For 8 sheets that contain tungsten, we calculated the density of states near the Fermi level and energy above the bulk with PBE+D3(BJ), running VASP. Here is what came out.

```
crystal              form  DOS within 0.2 eV of the Fermi level (states/eV per atom)  energy above the bulk (J/m²)
HfW2MoSe4S4  single layer                                                      0.402                          0.57
W3MoTe7S         2 layers                                                      0.274                          0.58
W3MoTe7Se        2 layers                                                      0.249                          0.59
W4As3Te2I3   single layer                                                      0.457                          0.60
ReW2S6       single layer                                                      0.512                          0.61
ReW2MoS8         2 layers                                                      0.450                          0.61
NbW3Se4S4    single layer                                                      0.427                          0.65
WSeC         single layer                                                      0.474                          0.74
```

- Where the energy above the bulk is higher, the density of states near the Fermi level is usually higher too.
- A case that breaks the pattern is W3MoTe7Se next to HfW2MoSe4S4. Its energy above the bulk is higher, 0.59 J/m² compared with 0.57 J/m², and still its density of states near the Fermi level is lower, 0.249 states/eV per atom compared with 0.402 states/eV per atom.
- The same happens with NbW3Se4S4 and W4As3Te2I3. At 0.65 J/m², NbW3Se4S4 has the higher energy above the bulk (0.60 J/m² for W4As3Te2I3), and still its density of states near the Fermi level of 0.427 states/eV per atom is lower than the 0.457 states/eV per atom found for W4As3Te2I3.